We report the maximum gap near the Fermi level and outward shift of the neighbours of 13 point defects in crystals that contain arsenic, calculated at the r2SCAN level with VASP.

\begin{tabular}{lrrrr}
\hline
crystal & crystal structure & defect & max. gap near the Fermi level (eV) & mean outward shift of neighbours (Å) \\
\hline
Al4GaAsP4 & Cm & Al-on-P antisite (site 2 of 4), cell of 30 atoms & 0.5 & 0.17 \\
AlInAsP & Cm & In-on-Al antisite (next to 1 As and 3 P), cell of 36 atoms & 1.6 & 0.15 \\
Ga2AsP & R3m & Ga-on-P antisite, cell of 28 atoms & 0.9 & 0.08 \\
In2AsP & R3m & As-on-P antisite, cell of 28 atoms & 0.5 & 0.06 \\
B12AsP & R3m & As-on-P antisite, cell of 56 atoms & 2.8 & 0.05 \\
BaAgAs & P6\_3/mmc & Ag vacancy, cell of 23 atoms & 0.4 & 0.02 \\
GaAlAs2 & Cm & Al-on-Ga antisite (site 1 of 2), cell of 32 atoms & 1.4 & 0.00 \\
Al2SbAs & R3m & Al vacancy (next to 3 As and 1 Sb), cell of 27 atoms & 1.2 & -0.11 \\
AlGa5As6 & Pm & Ga vacancy (site 1 of 5), cell of 23 atoms & 0.9 & -0.12 \\
Al3SbAs2 & I-4m2 & As-on-Sb antisite, cell of 30 atoms & 1.6 & -0.15 \\
Al2AsP & Cm & P vacancy (site 1 of 3), cell of 35 atoms & 1.3 & -0.16 \\
In5AsP4 & Cm & P vacancy (site 2 of 4), cell of 29 atoms & 0.7 & -0.18 \\
AlIn4As5 & Cm & As vacancy (site 3 of 5), cell of 29 atoms & 0.3 & -0.34 \\
\hline
\end{tabular}

In this set, maximum gap near the Fermi level and outward shift of the neighbours appear unrelated. Across the set, outward shift of the neighbours spans -0.34 Å (the As vacancy in AlIn4As5) to 0.17 Å (the Al-on-P antisite in Al4GaAsP4). The 7 crystals that contain phosphorus have a mean outward shift of the neighbours of 0.02 Å, the others -0.12 Å.